Calculated surface energy relative to the bulk and H2, minimum direct gap and electron affinity for films that contain germanium

The table below covers 7 films that contain germanium and gives the surface energy relative to the bulk and H2, minimum direct gap and electron affinity of each. PBEsol calculations in the unnamed code supply every value.

| crystal | crystal structure | film | surface energy against bulk and H2 (J/m²) | minimum direct gap (eV) | electron affinity (eV) |
|---|---|---|---|---|---|
| Ge2SnC3(010) | Imm2 | 15.0 Å, H-capped | −0.28 | 1.605 | 2.73 |
| Ge3Sn(11-20) | P3m1 | 4.2 Å, H-capped | 0.32 | 2.775 | 2.86 |
| SiGeSn(11-20) | P3m1 | 4.2 Å, H-capped | 0.26 | 1.930 | 3.13 |
| SiGe2Sn(11-20) | P3m1 | 6.2 Å, H-capped | 0.29 | 2.013 | 3.21 |
| SiGe(001) | C2/c | 7.2 Å, H-capped | 0.26 | 0.996 | 3.60 |
| GeSn(11-20) | P3m1 | 6.5 Å, H-capped | 0.33 | 1.000 | 3.82 |
| SiGeSn2(11-20) | R3m | 8.5 Å, H-capped | 0.15 | 0.899 | 3.83 |

The minimum direct gap and the electron affinity tend to move in opposite directions: a larger minimum direct gap usually comes with a smaller electron affinity. The tendency does not hold for SiGe2Sn(11-20) and Ge2SnC3(010). Although SiGe2Sn(11-20) has a larger minimum direct gap (2.013 eV, against 1.605 eV for Ge2SnC3(010)), its electron affinity of 3.21 eV is larger than the 2.73 eV of Ge2SnC3(010). The minimum direct gap ranges from 0.899 eV for SiGeSn2(11-20) to 2.775 eV for Ge3Sn(11-20).